Table of defect formation energy and density of states near the Fermi level for boron interstitials

The defect formation energy and density of states near the Fermi level of 17 boron interstitials were calculated with PBEsol, using VASP 6.6.1, and are given in the table.

| crystal | crystal structure | defect | defect formation energy (eV) | DOS within 0.4 eV of the Fermi level (states/eV per atom) |
|---|---|---|---|---|
| ZrB2 | P6/mmm | B interstitial, cell of 25 atoms | 6.267 | 0.2 |
| ZrN | NiAs type | B interstitial, cell of 37 atoms | 4.609 | 0.3 |
| OsB2 | Pmmn | B interstitial, cell of 25 atoms | 3.828 | 0.2 |
| ZrTiN2 | R-3m | B interstitial, cell of 29 atoms | 3.777 | 0.4 |
| ZrTa2C3 | Immm | B interstitial, cell of 31 atoms | 3.026 | 0.3 |
| TiMoN2 | P-3m1 | B interstitial, cell of 37 atoms | 2.213 | 0.3 |
| Ta2AlC | P6_3/mmc | B interstitial, cell of 33 atoms | 1.933 | 0.4 |
| YRh2 | cubic Laves | B interstitial, cell of 25 atoms | 1.351 | 0.7 |
| Mg3In | Cu3Au type | B interstitial, cell of 33 atoms | 1.267 | 0.4 |
| Hf2GaSb3 | P-4m2 | B interstitial, cell of 25 atoms | 1.250 | 0.4 |
| FeN | I-4m2 | B interstitial, +2.4% biaxial strain in the (001) plane, cell of 33 atoms | 0.114 | 0.5 |
| CuIr | R-3m | B interstitial, cell of 33 atoms | 0.063 | 0.9 |
| WMoB | P3m1 | B interstitial, cell of 28 atoms | -0.011 | 0.4 |
| Rh | fcc | B interstitial, cell of 28 atoms | -0.044 | 1.3 |
| Nb2C | Pnma | B interstitial, cell of 25 atoms | -0.455 | 0.4 |
| NbVC | P3m1 | B interstitial, cell of 28 atoms | -0.915 | 0.5 |
| RuO2 | P4_2/mnm | B interstitial, cell of 25 atoms | -1.427 | 0.5 |

The B interstitial in ZrB2 has the highest defect formation energy at 6.267 eV. The B interstitial in RuO2 has the lowest defect formation energy at -1.427 eV. A higher density of states near the Fermi level generally goes with a lower defect formation energy here, though not in every case. One exception: the density of states near the Fermi level of the B interstitial in YRh2 is higher than that of the B interstitial in Nb2C, 0.7 states/eV per atom against 0.4 states/eV per atom, yet its defect formation energy, 1.351 eV, is higher than -0.455 eV. Defect formation energy averages 4.420 eV over the 4 crystals that contain zirconium and 0.705 eV over the remaining ones.